Values of elastic constant C13, elastic constant C11, elastic constant C33 and mean nearest-neighbour distance for 9 crystals that contain barium are given below. They were calculated with VASP 6.6.1 at the LDA level.

```
crystal	C13 (GPa)	C11 (GPa)	C33 (GPa)	mean nearest-neighbour distance (Å)
Ba2TiRuO6 (P4/mmm)	127.62	348	375.5	2.12
Ba2TaFeO6 (P4/mmm)	98.27	356	146.8	2.12
Ba2ScTaO6 (P4/mmm)	88.43	360	295.1	2.15
BaScO2F (P4/mmm)	62.49	281	278.6	2.22
BaTiO3 (R3m)	55.98	297	291.2	2.07
BaClF (P4/nmm)	45.89	88	77.0	2.78
Ba2NCl (R-3m)	39.00	77	91.7	2.86
Ba2AgAuBi2 (P-6m2)	25.12	109	50.4	3.06
BaCa2Sb2 (P-3m1)	24.93	60	43.1	3.18
```

The elastic constant C33 and the mean nearest-neighbour distance tend to move in opposite directions in this table. Ba2TiRuO6 and BaTiO3 go against this tendency. Ba2TiRuO6 has the higher elastic constant C33 of the two (375.5 GPa against 291.2 GPa). Yet its mean nearest-neighbour distance is larger: 2.12 Å against 2.07 Å. BaCa2Sb2 and BaTiO3 mark the two ends of the mean nearest-neighbour distance range. The value is 3.18 Å for BaCa2Sb2 and 2.07 Å for BaTiO3.